# Calculated minimum optical phonon frequency, formation energy, mean nearest-neighbour distance and maximum zone-centre phonon frequency without LO shift for crystals that contain titanium

Calculations with PBE in VASP 6.6.1 were carried out for 11 crystals that contain titanium, and the resulting minimum optical phonon frequency, formation energy, mean nearest-neighbour distance and maximum zone-centre phonon frequency without LO shift are collected in the table.

| crystal | structure | min. optical phonon at Γ (cm⁻¹) | formation energy (eV/atom) | mean nearest-neighbour distance (Å) | max. phonon at Γ, no LO shift (cm⁻¹) |
|---|---|---|---|---|---|
| ZrHfTi2Se8 | Cmm2 | 22.99 | -1.07 | 2.5221 | 275.48 |
| TiSnSe4 | I-4m2 | -73.04 | -0.51 | 2.5747 | 302.75 |
| TiAl2 | Cmmm | 213.17 | -0.43 | 2.7311 | 347.88 |
| Ti4SeS7 | R3m | 43.57 | -1.25 | 2.4057 | 370.91 |
| TiAlIrRu | P4mm | 138.46 | -0.90 | 2.6263 | 401.29 |
| TiTaC | P3m1 | 161.32 | -0.63 | 2.1558 | 622.16 |
| Zr2HfTiO8 | P-42m | 105.15 | -3.35 | 2.0053 | 714.58 |
| ZrTiO4 | P2_12_12 | 79.36 | -3.21 | 1.9671 | 759.78 |
| Sr2ZrTiO6 | I4/m | -38.45 | -3.23 | 2.1246 | 781.62 |
| HfTiGe2O6 | P4/mmm | -255.75 | -2.08 | 2.1141 | 837.82 |
| SrCaHfTiO6 | F-43m | -180.23 | -3.22 | 2.1450 | 847.39 |

Formation energy and mean nearest-neighbour distance follow each other loosely: the crystals with a higher formation energy are mostly those with a larger mean nearest-neighbour distance. An exception is found for TiTaC and ZrHfTi2Se8: TiTaC has the higher formation energy of the two (-0.63 eV/atom against -1.07 eV/atom), yet its mean nearest-neighbour distance is smaller (2.1558 Å against 2.5221 Å). The largest mean nearest-neighbour distance in the table is found for TiAl2 (2.7311 Å), and the smallest mean nearest-neighbour distance for ZrTiO4 (1.9671 Å). A negative entry among the phonon frequencies should be read as an imaginary frequency, which means that the structure is unstable in this form.